Results for crystals that contain boron: density, Fermi velocity and mean nearest-neighbour distance

For 7 crystals that contain boron, the table gives the density, Fermi velocity and mean nearest-neighbour distance as we calculate them with LDA, using SIESTA.

```
crystal,density (g/cm³),mean Fermi velocity (×10⁵ m/s),mean nearest-neighbour distance (Å)
MoB (Cmcm),8.8,5.996,2.067
InBBi2 (R3m),8.6,6.949,2.525
TlBAsP (R3m),6.8,6.043,2.146
NbVBC (R3m),6.8,3.777,2.131
V2B (CdI2 type),5.8,3.223,2.075
TiB (Cmcm),4.8,3.757,2.065
BS (NiAs type),3.4,10.725,2.188
```

In most cases, a larger mean nearest-neighbour distance goes with a higher Fermi velocity. InBBi2 and BS go against this tendency. The mean nearest-neighbour distance of InBBi2 is larger (2.525 Å against 2.188 Å), yet its Fermi velocity is lower (6.949 ×10⁵ m/s against 10.725 ×10⁵ m/s).